Below are calculated density of states near the Fermi level and degree of spin polarisation near the Fermi level for 8 crystals that contain phosphorus. The method throughout is WC, and the code is FLEUR MaX-R8.1. Before these calculations, all structures had been relaxed with PBE.

```
crystal  structure  DOS within 0.2 eV of the Fermi level (states/eV per atom)  degree of spin polarisation (%)
PrP      rock salt                                                       6.05                               98
Eu3BiP       P-6m2                                                       1.28                               98
CePd2P2     I4/mmm                                                       1.18                               59
MnAuP        P-62m                                                       0.81                               30
Mn2PI        P-6m2                                                       0.77                                8
MnNiP        P-62m                                                       0.64                               59
CrBiPO      P4/nmm                                                       0.39                               14
LaCrPO      P4/nmm                                                       0.34                               23
```

There is a rough trend in the table: a higher density of states near the Fermi level mostly comes with a higher degree of spin polarisation near the Fermi level. An exception to watch for is Mn2PI. Its density of states near the Fermi level of 0.77 states/eV per atom is above the 0.34 states/eV per atom of LaCrPO, and still its degree of spin polarisation near the Fermi level (8 %) is lower than that of LaCrPO (23 %).